Below we give the minimum direct gaps for 8 crystals of three elements, as calculated with LDA in GPAW. Before computing these values, we optimize the structures with r2SCAN. The mean atomic mass does not come from the calculations but follows directly from the formula.

```
crystal,structure,minimum direct gap (eV),mean atomic mass (u)
Pb2TeSe,C2/m,0.533,155.2
CsScSe2,R-3m,1.740,84.0
Ga7BAs8,Pm,0.333,68.6
Na2IBr,P4/mmm,3.483,63.2
ScIn2N3,Immm,1.239,52.8
Al2AsP,R3m,2.121,40.0
MgSnO3,P4mm,1.325,38.2
ZrSiC2,P6_3mc,0.695,35.8
```

Of all entries, Na2IBr shows the largest minimum direct gap, at 3.483 eV, while Ga7BAs8 shows the smallest minimum direct gap, at 0.333 eV. The entries do not reveal a consistent dependence of the minimum direct gap on the mean atomic mass.